The density of states near the Fermi level and net spin moment per atom in this table rest on calculations with revTPSS in VASP and cover 15 crystals of three elements. The calculations use crystal structures relaxed beforehand with another method, PBEsol. The calculations do not produce the mean atomic mass. The formula alone determines it.

| crystal | structure | mean atomic mass (u) | DOS within 0.2 eV of the Fermi level (states/eV per atom) | net moment per atom (μB) |
|---|---|---|---|---|
| MnSbO3 | R3m | 44.9 | 0.138 | 0.800 |
| Al6WMo | C2/m | 55.2 | 0.439 | 0.006 |
| TlCuF4 | R-3m | 57.3 | 0.569 | 0.079 |
| MnCoB2 | P2_1/m | 33.9 | 0.575 | 0.495 |
| Fe2CoPd | P4/mmm | 69.3 | 0.621 | 1.944 |
| CoNiCu2 | Imm2 | 61.2 | 0.623 | 0.532 |
| MnFeNi6 | P4/mmm | 57.9 | 0.629 | 1.274 |
| Fe3Cu3Se4 | Cm | 67.4 | 0.652 | 0.722 |
| FeNi2Pd | P4/mmm | 69.9 | 0.718 | 1.178 |
| Mn5Co4Ni | P4/mmm | 56.9 | 0.727 | 2.096 |
| Fe3Ni3Sn2 | P-6m2 | 72.6 | 0.829 | 0.934 |
| TiNbCo6 | P-6m2 | 61.8 | 0.935 | 0.000 |
| Fe3CoNi | R3m | 57.0 | 1.078 | 1.958 |
| Co2NiPd2 | R3m | 77.9 | 1.109 | 0.931 |
| Fe2NiRu2 | I4mm | 74.5 | 1.183 | 1.061 |

- Fe2NiRu2 shows the highest density of states near the Fermi level in the table, at 1.183 states/eV per atom, while MnSbO3 shows the lowest density of states near the Fermi level, at 0.138 states/eV per atom.
- Crystals with a higher density of states near the Fermi level tend to have a higher mean atomic mass as well, though not in every case.
- Compared with Fe2CoPd, Fe3CoNi has a higher density of states near the Fermi level (1.078 states/eV per atom against 0.621 states/eV per atom) and still a mean atomic mass that is lower (57.0 u against 69.3 u).
- Averaged over the 8 crystals that contain nickel, the density of states near the Fermi level is 0.862 states/eV per atom. The remaining crystals average 0.561 states/eV per atom.
- Compare TlCuF4 and MnCoB2. Their densities of states near the Fermi level almost agree, 0.569 states/eV per atom against 0.575 states/eV per atom, but their mean atomic masses differ clearly, 57.3 u against 33.9 u.